### Results for silicon vacancies: maximum shift of a host atom, outward shift of the neighbours and defect formation energy

Calculations with r2SCAN in VASP 6.6.1 gave the maximum shift of a host atom, outward shift of the neighbours and defect formation energy of the 8 silicon vacancies listed here.

| crystal | crystal structure | defect | max. shift of a host atom (Å) | mean outward shift of neighbours (Å) | defect formation energy (eV) |
|---|---|---|---|---|---|
| Si10GeSn | Cm | Si vacancy (site 1 of 10), cell of 35 atoms | 0.43 | -0.2 | 2.758 |
| MgSi2B2 | Pnnm | Si vacancy, cell of 29 atoms | 0.36 | 0.2 | 3.910 |
| Si2GeSnC2 | I-4m2 | Si vacancy, cell of 29 atoms | 0.49 | 0.4 | 0.833 |
| CaSi2 | R-3m | Si vacancy, cell of 47 atoms | 0.14 | 0.0 | 2.627 |
| Si8Ge7C | C2 | Si vacancy (site 4 of 4), cell of 31 atoms | 0.49 | 0.3 | 2.644 |
| Cd3Os4Si3 | C2/m | Si vacancy (next to 2 Cd, 5 Os and 5 Si), cell of 29 atoms | 0.36 | -0.1 | 2.424 |
| Hf2Si3C5 | P3m1 | Si vacancy (site 3 of 3), cell of 29 atoms | 0.37 | 0.3 | 6.831 |
| Si4Ge3Sn | P3m1 | Si vacancy (next to 1 Ge and 3 Si), cell of 31 atoms | 2.23 | -0.6 | 0.952 |

Comparing defect formation energy with outward shift of the neighbours for these crystals gave no clear tendency in either direction. The mean outward shift of the neighbours was 0.3 Å for the 3 crystals that contain carbon, and -0.1 Å for the rest. The pure elements served as the reservoir for exchanged atoms, and the defects were neutral.